The following table contains maximum atomic spin moment and Fermi velocity for 16 crystals of two elements. The values were calculated with FLEUR at the LDA level. The calculations were performed on structures previously relaxed at the PBE level.

```
crystal,structure,max. spin moment of an atom (μB),mean Fermi velocity (×10⁵ m/s)
Ag2Ru,antifluorite,1.514,2.58
CoRu,CsCl type,1.270,2.90
Fe2Pd,P-3m1,2.748,2.40
FeCo2,CdI2 type,2.271,2.65
MnAu,CsCl type,3.826,5.44
Ni3Au,Fm-3m,0.514,1.96
CoPt,P4/mmm,1.831,3.70
Ni2Pd,P-3m1,0.733,2.39
FeNi,C2/m,2.492,2.47
EuS,rock salt,6.729,1.48
MnS,rock salt,3.856,5.24
MnW,Cmmm,1.329,4.27
NiO,rock salt,0.000,4.02
CrH2,fluorite,0.000,3.09
NiCu,C2/m,0.000,2.27
Co2Pd,P-3m1,1.775,3.58
```

- Within this set of crystals, the Fermi velocity shows no evident dependence on the maximum atomic spin moment.
- Averaged over the 3 crystals that contain manganese, the Fermi velocity is 4.98 ×10⁵ m/s. For the other crystals the average is 2.73 ×10⁵ m/s.
- The highest Fermi velocity in the table is found for MnAu (5.44 ×10⁵ m/s), the lowest for EuS (1.48 ×10⁵ m/s).